For 10 crystals of space group Cm, formation energy and band gap were computed with r2SCAN, using VASP, and are collected below.

| crystal | formation energy (eV/atom) | band gap (eV) |
|---|---|---|
| Al4As3P | -0.65 | 2.08 |
| HfTi5C3N3 | -1.54 | 0.00 |
| LuNb2AlO8 | -3.20 | 3.58 |
| Cd5Te3Se2 | -0.63 | 0.96 |
| Ga2Cd3SnO8 | -1.52 | 0.61 |
| Pd2Pt2SiGe | -0.58 | 0.00 |
| Si5C7 | 0.39 | 0.00 |
| Hf2GeSnO8 | -2.77 | 3.18 |
| MgZnGe2O6 | -1.89 | 1.04 |
| Ga5InAs5P | -0.44 | 0.87 |

The highest formation energy in the table belongs to Si5C7 (0.39 eV/atom), the lowest formation energy to LuNb2AlO8 (-3.20 eV/atom). On the whole, band gap and formation energy move in opposite directions. Where the band gap is larger, the formation energy is mostly lower.

An exception is Cd5Te3Se2 against HfTi5C3N3. Its band gap is larger (0.96 eV against 0.00 eV), yet its formation energy is higher (-0.63 eV/atom against -1.54 eV/atom). Those that contain oxygen, 4 in number, average a formation energy of -2.35 eV/atom. For the other crystals the mean is -0.57 eV/atom. Caveat: calculations of this kind say nothing about whether each of these crystals can be made. Some exist only on paper.